Here we have 10 point defects in crystals that contain carbon, and for each one the table lists the gap between filled and empty levels and defect formation energy, all calculated with PBE in GPAW.

```
crystal   crystal structure                                                                                       defect  gap between filled and empty levels (eV)  defect formation energy (eV)
Si5Ge3C2                 C2                                                   Si vacancy (site 2 of 3), cell of 29 atoms                                       0.0                         1.902
SiSnC2               P6_3mc                                                            Si interstitial, cell of 33 atoms                                       0.0                         6.299
Si5Ge2C                 I-4                                                            Li interstitial, cell of 33 atoms                                       0.0                         0.446
AlAuC2N4               C2/m                                                    N vacancy (site 1 of 2), cell of 23 atoms                                       0.0                         2.377
SiC                  P6_3mc  C-on-Si antisite (site 2 of 2), −0.75% biaxial strain in the (0001) plane, cell of 32 atoms                                       1.5                         3.088
Si5GeC6                P3m1                                                           C-on-Ge antisite, cell of 48 atoms                                       1.7                         1.945
TiSiC2                  R3m                                                             C interstitial, cell of 29 atoms                                       0.1                         2.659
Si4PbC5                 R3m                                            Pb-on-Si antisite (site 4 of 4), cell of 30 atoms                                       0.3                         3.745
Si4SnC5                P3m1                                                          Si-on-Sn antisite, cell of 40 atoms                                       1.0                        -3.103
GeC             zinc blende                                                            Li interstitial, cell of 55 atoms                                       0.0                         1.929
```

Here the gap between filled and empty levels doesn't say much about the defect formation energy, and the two don't line up in any clear way. We take neutral defects, and the energies refer to atoms exchanged with the pure elements.